For 14 crystals of four elements, the minimum direct gaps were calculated with PBE0, using PySCF 2.15.1, and the results are collected in the table. All calculations start from structures that were relaxed earlier with PBEsol. Mean atomic masses were worked out from the formulas and do not depend on the method of calculation.

| crystal | structure | mean atomic mass (u) | minimum direct gap (eV) |
|---|---|---|---|
| AlBSbP | P3m1 | 48 | 2.70 |
| AlInAsP | R3m | 62 | 2.20 |
| Cd2Sn2SeS3 | Cm | 80 | 1.66 |
| ScAl2GaN4 | P3m1 | 28 | 5.02 |
| CsSnI2Cl | Pmmm | 108 | 2.92 |
| Ge2Sn2Te3Se | Cm | 106 | 1.09 |
| ScAl2GaN4 | P-42m | 28 | 5.48 |
| Al3SbAsP | Cm | 51 | 2.14 |
| YScAlN3 | P3m1 | 34 | 3.28 |
| CdHgSnSe4 | I-4 | 107 | 1.79 |
| CdHgSnTe4 | I-4 | 135 | 1.47 |
| Al2GaInP4 | P3m1 | 45 | 2.63 |
| ZnCdTeSe | P3m1 | 96 | 1.19 |
| CdHgSnS4 | I-4 | 80 | 2.59 |

As a rule, where the minimum direct gap is larger, the mean atomic mass is lower. Compare CsSnI2Cl with Al3SbAsP: although CsSnI2Cl has the larger minimum direct gap, 2.92 eV as opposed to 2.14 eV, its mean atomic mass (108 u) is higher than that of Al3SbAsP (51 u). Moving one element down its group gives the series CdHgSnS4 2.59 eV, CdHgSnSe4 1.79 eV, CdHgSnTe4 1.47 eV, and the minimum direct gap falls throughout.